The table lists the maximum atomic spin moment, density of states near the Fermi level and degree of spin polarisation near the Fermi level of 11 crystals that contain gallium, which we calculate with PBE in VASP.

```
crystal,structure,max. spin moment of an atom (μB),DOS within 0.2 eV of the Fermi level (states/eV per atom),degree of spin polarisation (%)
Ga2Fe3Ag3,Pmmm,2.60,0.729,45
MnGaFePt,F-43m,3.05,0.735,54
TiCr2Ga6,C222,2.76,0.851,38
TbGa5Co,P4/mmm,5.74,0.913,69
Ga2Co3Ag3,Pmmm,1.61,0.821,51
Ce3GaBr3,Pm-3m,0.99,3.784,91
LaGa2FePt,I-4m2,2.48,1.034,31
CrGa8W,C2/m,1.99,0.361,13
SmGa3Pt,I-4m2,5.42,1.869,75
MnGaNiSn,F-43m,3.57,0.481,7
V6GaSi,Pm-3,0.19,1.581,12
```

The maximum atomic spin moment does not follow the degree of spin polarisation near the Fermi level in any clear way here. TbGa5Co shows the largest maximum atomic spin moment in the table (5.74 μB), while V6GaSi shows the smallest (0.19 μB).